A survey of crystals of the CsCl type by calculated density and Poisson's ratio

In what follows, 15 crystals of the CsCl type are compared by their density and Poisson's ratio, all calculated with PET-MAD-S 1.6 in UPET.

| crystal | density (g/cm³) | Poisson's ratio |
|---|---|---|
| LaZn | 6.468 | 0.34 |
| YAl | 4.106 | 0.23 |
| AlPd | 7.797 | 0.34 |
| ZnAg | 9.241 | 0.39 |
| LuMg | 6.490 | 0.23 |
| ScRu | 7.435 | 0.31 |
| ThAs | 10.585 | 0.42 |
| YAu | 10.184 | 0.33 |
| ZnCu | 8.620 | 0.36 |
| LaCd | 6.935 | 0.40 |
| YZn | 5.639 | 0.28 |
| LiSc | 2.031 | 0.32 |
| ZnAu | 13.962 | 0.41 |
| LuAu | 14.488 | 0.35 |
| AuSn | 12.141 | 0.48 |

Crystals with a higher density mostly have a higher Poisson's ratio as well. Against this tendency, YAu has a higher density than LaCd (10.184 g/cm³ against 6.935 g/cm³) but a lower Poisson's ratio (0.33 against 0.40). In the comparison of LuMg with LiSc, the tendency is also broken. Here LuMg shows the higher density, 6.490 g/cm³ as opposed to 2.031 g/cm³, but a Poisson's ratio of 0.23 that is lower than the 0.32 of LiSc.